## Point defects in crystals that contain hafnium, calculated change in volume per atom, distance to the site's neighbours and maximum gap near the Fermi level

This table covers 14 point defects in crystals that contain hafnium. Listed are change in volume per atom, distance to the site's neighbours and maximum gap near the Fermi level, calculated at the PBEsol level with VASP.

```
crystal	crystal structure	defect	change in volume (%)	mean distance to neighbours (Å)	max. gap near the Fermi level (eV)
HfSiO4	I4_1/amd	Ge-doped, cell of 36 atoms	4.135	2.105	1.573
HfTi3O8	Immm	Bi-doped, cell of 36 atoms	3.516	2.189	0.526
Hf3SnO8	Immm	Bi-doped, cell of 24 atoms	2.809	2.199	0.924
ZrHf2TiO8	I-4	La-doped, cell of 48 atoms	2.448	2.339	3.409
Zr3HfO8	P-42m	16.7% Y	1.860	2.274	4.113
Mg2HfSiAs4	I-4	In-doped, cell of 32 atoms	1.737	2.629	0.845
Sr2HfSnO6	C2/m	Pb-doped, cell of 40 atoms	1.246	2.140	2.867
ZrHfSn2S8	C2/m	Se-doped, cell of 24 atoms	0.691	2.707	0.269
HfTiO4	Pmma	25% Pd	0.574	1.999	1.084
HfO2	P4_2/nmc	12.5% N, −2% biaxial strain in the (001) plane	0.537	2.107	3.127
Ba2ZrHfO6	P4/mmm	12.5% K	-0.152	3.001	3.356
ZrHf3O8	I-42m	Ti-doped, cell of 24 atoms	-0.259	1.879	3.353
BaNaHfNbO6	F-43m	W-doped, cell of 40 atoms	-0.475	1.947	2.204
HfSiSn2O8	Cmm2	Ge-doped, cell of 48 atoms	-1.435	1.950	1.991
```

No clear link between maximum gap near the Fermi level and change in volume per atom appears in these data.